## Computed maximum atomic spin moment, density of states near the Fermi level and degree of spin polarisation near the Fermi level for crystals that contain ruthenium

We ran BLYP in SIESTA on 8 crystals that contain ruthenium. What came out is the maximum atomic spin moment, density of states near the Fermi level and degree of spin polarisation near the Fermi level you see in the table. Structures first, then these numbers. The structures were relaxed with PBEsol.

```
crystal	structure	max. spin moment of an atom (μB)	DOS within 0.2 eV of the Fermi level (states/eV per atom)	degree of spin polarisation (%)
La2AlRuO6	I4/m	0.650	0.44	86
CaZrRu2O6	R32	0.697	0.53	54
Zr2VRu3Si3	Amm2	0.921	0.61	19
CoIr2Ru2	R3m	1.288	1.12	9
Co2NiRu	Cm	1.274	1.44	7
Al3CoPtRu	P4mm	0.317	0.32	5
SrCaRu2O6	Fm-3m	1.113	0.46	4
BaSrRu2O6	Fm-3m	1.067	0.50	2
```

- Put the density of states near the Fermi level next to the maximum atomic spin moment. Mostly, when one goes up, so does the other.
- But look at CaZrRu2O6 and SrCaRu2O6. CaZrRu2O6 has the higher density of states near the Fermi level, 0.53 states/eV per atom against 0.46 states/eV per atom. Yet its maximum atomic spin moment is smaller: 0.697 μB against 1.113 μB.
- Split the table. The 3 crystals that contain cobalt have a mean density of states near the Fermi level of 0.96 states/eV per atom. The others have 0.51 states/eV per atom.